**Results for crystals of three elements: volume per atom and maximum zone-centre phonon frequency without LO shift**

Calculations with PET-MAD-S 1.6 in UPET gave the volume per atom and maximum zone-centre phonon frequency without LO shift shown below for 18 crystals of three elements.

| crystal | volume per atom (Å³) | max. phonon at Γ, no LO shift (cm⁻¹) |
|---|---|---|
| K2AuBi (F-43m) | 28.843 | 145.1 |
| ZnCd3Se4 (P-43m) | 27.163 | 192.4 |
| Ta2NbW5 (I4/mmm) | 16.648 | 217.1 |
| MgCdS2 (P4/mmm) | 19.127 | 283.2 |
| Li4AgBr5 (I4/mmm) | 21.603 | 294.3 |
| GaIn3P4 (I-43m) | 19.682 | 315.3 |
| In7As3P4 (Cm) | 26.836 | 322.6 |
| Na6TeC (P-6m2) | 24.995 | 341.9 |
| BaCa2F6 (P-3m1) | 15.554 | 384.5 |
| LiGaPd2 (Heusler) | 13.551 | 405.3 |
| Na5LiS6 (Amm2) | 21.425 | 487.8 |
| AlB2Sb3 (P3m1) | 21.483 | 583.2 |
| Ti3AlN (Pm-3m) | 13.971 | 655.2 |
| Hf2Mo2C3 (R3m) | 12.522 | 665.5 |
| VMoC2 (R-3m) | 9.660 | 679.7 |
| Si5GeC4 (R3m) | 12.645 | 884.4 |
| ZrWO5 (Pm) | 13.559 | 910.0 |
| WAsO5 (Pnma) | 15.147 | 944.3 |

- The maximum zone-centre phonon frequency without LO shift ranges from 145.1 cm⁻¹ for K2AuBi to 944.3 cm⁻¹ for WAsO5.
- Most crystals with a larger volume per atom show a lower maximum zone-centre phonon frequency without LO shift.
- The tendency does not hold for Na6TeC and Ta2NbW5. Although Na6TeC has the larger volume per atom, 24.995 Å³ against 16.648 Å³, its maximum zone-centre phonon frequency without LO shift of 341.9 cm⁻¹ is higher than the 217.1 cm⁻¹ of Ta2NbW5.
- Another deviation occurs between WAsO5 and Hf2Mo2C3. The volume per atom is larger for WAsO5 (15.147 Å³) than for Hf2Mo2C3 (12.522 Å³), whereas the maximum zone-centre phonon frequency without LO shift is higher for WAsO5 (944.3 cm⁻¹) than for Hf2Mo2C3 (665.5 cm⁻¹).
- The volume per atom of LiGaPd2, 13.551 Å³, is close to that of ZrWO5, 13.559 Å³. Their maximum zone-centre phonon frequencies without LO shift differ clearly: 405.3 cm⁻¹ against 910.0 cm⁻¹.
- The 3 crystals that contain tungsten have a mean maximum zone-centre phonon frequency without LO shift of 690.5 cm⁻¹. The others average 442.7 cm⁻¹.